**Table of elastic constants C13 for crystals that contain hafnium**

Table lists 7 crystals that contain hafnium with elastic constants C13, calculated with PET-MAD-S 1.6 in UPET. The mean atomic mass needs no calculation and is given from the formula. Caveat: some of these crystals exist only on paper, and calculations of this kind do not show which of them can be made.

```
crystal     structure  mean atomic mass (u)  C13 (GPa)
Hf3Si3N8           R3                 52.27       94.8
Zr3HfNb4N8      P-6m2                 58.49       93.6
YHfC2            R-3m                 72.85       82.1
Hf2SeSCl4      P4/mmm                 76.23       18.5
Hf2NbC2N         I4mm                 81.32       77.2
HfWC2          P4/mmm                 96.59      123.5
ZrHf2AsC          R3m                107.03       92.8
```

Range of elastic constant C13: from 18.5 GPa for Hf2SeSCl4 to 123.5 GPa for HfWC2. Mean atomic mass and elastic constant C13 show no consistent trend here.